The table summarizes the band gaps computed for 11 crystals of space group I-4 that contain sulfur, using the PBEsol method as implemented in VASP. Mean atomic masses were obtained from the formulae rather than from the calculations.

```
crystal	band gap (eV)	mean atomic mass (u)
Mg2AlAgS4	2.267	39
AlAg2BS4	2.024	48
MgAg2SiS4	1.720	50
ScInCu2S4	1.165	52
Al2CuAuS4	1.232	55
MgZnCd2S4	1.755	55
ZnIn2S4	1.532	60
CdCu2SnS4	0.000	61
NaIn2AgS4	1.027	61
GaInAg2S4	0.594	66
In2CuAuS4	0.000	77
```

The mean band gap is 1.914 eV for the 3 members that contain magnesium and 0.947 eV for the remainder of the set. Crystals with a larger band gap tend to show a lower mean atomic mass. An exception is provided by ZnIn2S4 and ScInCu2S4: ZnIn2S4 has the larger band gap (1.532 eV against 1.165 eV), yet its mean atomic mass is higher (60 u against 52 u).